Each of the 6 crystals of space group P-6m2 in the table was calculated with optB88-vdW in VASP 6.6.1, and the columns give the resulting density, maximum zone-centre phonon frequency without LO shift and volume per atom.

```
crystal  density (g/cm³)  max. phonon at Γ, no LO shift (cm⁻¹)  volume per atom (Å³)
AlN                 2.78                                849.79                 12.22
Si3Ge               3.06                                480.58                 21.27
V2CN                5.13                                684.46                 10.36
Zn3Pt              10.71                                207.71                 15.17
GaN                 5.03                                706.94                 13.81
BN                  2.32                               1338.98                  8.89
```

In this table, the maximum zone-centre phonon frequency without LO shift tends to fall as the density rises. Against this tendency, V2CN combines a higher density than Si3Ge (5.13 g/cm³ against 3.06 g/cm³) with a maximum zone-centre phonon frequency without LO shift that is higher (684.46 cm⁻¹ against 480.58 cm⁻¹). Down one group, with everything else unchanged, the maximum zone-centre phonon frequency without LO shift falls throughout: BN 1338.98 cm⁻¹, AlN 849.79 cm⁻¹, GaN 706.94 cm⁻¹.